# Computed values: formation energies of crystals that contain molybdenum

This table holds calculated formation energies for 14 crystals that contain molybdenum. The method was PBE, run in SIESTA 5.4.2. Mean atomic mass depends only on the formula. It is not a result of the calculations.

```
crystal        structure  mean atomic mass (u)  formation energy (eV/atom)
Re3Mo               Pmm2                163.65                        0.13
WMo                 Amm2                139.90                        0.00
WMo                 Cmmm                139.90                        0.00
W2Mo3               Fmmm                131.11                        0.00
ZrTaMo              Cmmm                122.71                        0.08
ZnMo3N             Pm-3m                 73.45                       -0.17
Mo2C                Pbcn                 67.97                       -0.20
CoMoSi      half-Heusler                 60.99                       -0.18
TiMoC               P3m1                 51.94                       -0.52
MoSO                Cmmm                 48.00                       -1.14
Li4Ru3MoP4          Amm2                 45.90                       -0.61
Ni2Mo3Si10        I4/mmm                 45.74                       -0.17
KYMo2O6           P4/mmm                 41.59                       -2.35
VMoB4              P-6m2                 31.69                       -0.56
```

The formation energy tends to follow the mean atomic mass. It is mostly higher where the mean atomic mass is higher. TiMoC and Ni2Mo3Si10 break the tendency. With 51.94 u, the mean atomic mass of TiMoC is higher than the 45.74 u of Ni2Mo3Si10. Its formation energy, -0.52 eV/atom, is lower than the -0.17 eV/atom of Ni2Mo3Si10. Re3Mo has the highest formation energy in the table, at 0.13 eV/atom. KYMo2O6 has the lowest, at -2.35 eV/atom.